Listed below are 15 films that contain sodium with their ionisation energy, minimum direct gap and electron affinity, all calculated with HSE06@PBE in GPAW. Structures used here were relaxed beforehand with r2SCAN.

```
crystal	crystal structure	film	ionisation energy (eV)	minimum direct gap (eV)	electron affinity (eV)
NaMgSb(101)	P4/nmm	11.8 Å	5.0	1.121	3.88
Na3Sb(0001)	P6_3/mmc	9.5 Å	3.1	1.110	2.04
Na2PtC2(11-20)	P-3m1	4.5 Å	3.5	1.563	1.97
NaSbO3(11-20)	R-3	5.3 Å	8.1	4.061	4.03
NaCl(001)	rock salt	8.4 Å	7.7	6.373	1.37
NaNO2(100)	Imm2	3.5 Å	7.1	4.926	2.24
BaNa2S2(11-20)	P-3m1	11.4 Å	5.1	3.357	1.78
Na3BiO4(100)	I-42m	13.1 Å	7.2	2.377	4.80
Cs2NaInCl6(110)	Fm-3m	11.1 Å	7.8	4.337	3.51
Na2PtH6(110)	Fm-3m	5.1 Å	6.8	5.268	1.69
RbNaF2(110)	P4/mmm	10.6 Å	7.2	6.421	0.78
Na2PdC2(11-20)	P-3m1	6.7 Å	4.8	1.581	3.27
Na4ZnCdS4(001)	I222	16.3 Å	5.6	3.119	2.44
Na4SeS(101)	P4/mmm	7.7 Å	4.7	3.086	1.58
NaSbO2(001)	C2/c	10.9 Å	5.5	2.713	2.81
```

Values of minimum direct gap range from 1.110 eV for Na3Sb(0001) up to 6.421 eV for RbNaF2(110). Ionisation energy and minimum direct gap tend to rise together here: where the ionisation energy is higher, the minimum direct gap is usually larger too.

Na3BiO4(100) and BaNa2S2(11-20) run against this tendency: Na3BiO4(100) has the higher ionisation energy of the two (7.2 eV against 5.1 eV), yet its minimum direct gap is smaller (2.377 eV against 3.357 eV). The 4 crystals that contain antimony have a mean minimum direct gap of 2.251 eV, the others one of 3.855 eV. For NaNO2(100) and Na3BiO4(100), the ionisation energy hardly differs (7.1 eV against 7.2 eV), while the minimum direct gap does (4.926 eV against 2.377 eV).